PET-MAD-S 1.6 calculations in UPET gave the change in volume per atom and distance to the site's neighbours listed here for 8 lead-doped crystals.

\begin{tabular}{lrrrr}
\hline
crystal & crystal structure & defect & change in volume (\%) & mean distance to neighbours (Å) \\
\hline
Y2Pt2BiSb & R3m & Pb-doped, cell of 24 atoms & 0.55 & 2.8829 \\
Ag2CO3 & P2\_1/m & Pb-doped, cell of 36 atoms & 2.43 & 2.4332 \\
TaB2 & P6/mmm & Pb-doped, cell of 24 atoms & 4.87 & 2.5507 \\
HfTi2CN2 & Imm2 & Pb-doped, cell of 30 atoms & 3.81 & 2.3518 \\
In2SbP & R3m & Pb-doped, cell of 28 atoms & 1.07 & 2.8053 \\
YNiBi & I-4m2 & Pb-doped, +2\% biaxial strain in the (001) plane, cell of 24 atoms & 0.00 & 2.7998 \\
CuAgS & Cmcm & Pb-doped, cell of 24 atoms & 0.33 & 2.9627 \\
Ga6AsP5 & Pm & Pb-doped, cell of 24 atoms & 3.30 & 2.6053 \\
\hline
\end{tabular}

On the whole, a larger change in volume per atom went with a smaller distance to the site's neighbours in this table. Against this tendency, Pb-doped Y2Pt2BiSb had a larger change in volume per atom than Pb-doped YNiBi (0.55 % and 0.00 %) but a larger distance to the site's neighbours (2.8829 Å and 2.7998 Å). The change in volume per atom ranged from 0.00 % for Pb-doped YNiBi to 4.87 % for Pb-doped TaB2.